### Ionisation energy, band gap and electron affinity, sheets that contain tellurium

Below are ionisation energy, band gap and electron affinity of 8 sheets that contain tellurium. All values were calculated with HSE03 in VASP. The input structures are PBE+D3(BJ) relaxed structures.

```
crystal                       form  ionisation energy (eV)  band gap (eV)  electron affinity (eV)
MnBi2Te4              single layer                    5.15          1.321                    3.83
MnBiSbTe4                 2 layers                    4.54          0.642                    3.90
InTe       turned 180°, Te over In                    5.32          1.396                    3.93
Sb2Te3                    2 layers                    4.79          0.744                    4.05
BiSb7Te12                 2 layers                    4.76          0.554                    4.20
BiSbTe3               single layer                    5.29          1.069                    4.22
Bi2Te3                single layer                    5.66          1.376                    4.28
Bi3SbTe6                  2 layers                    5.09          0.700                    4.39
```

Bi2Te3 has the highest ionisation energy at 5.66 eV. MnBiSbTe4 has the lowest ionisation energy at 4.54 eV. A higher ionisation energy generally goes with a larger band gap here, though not in every case. One exception: the ionisation energy of BiSb7Te12 is higher than that of MnBiSbTe4, 4.76 eV against 4.54 eV, yet its band gap, 0.554 eV, is smaller than 0.642 eV. Mean ionisation energy: 4.89 eV for the 5 crystals that contain antimony, 5.38 eV for the others.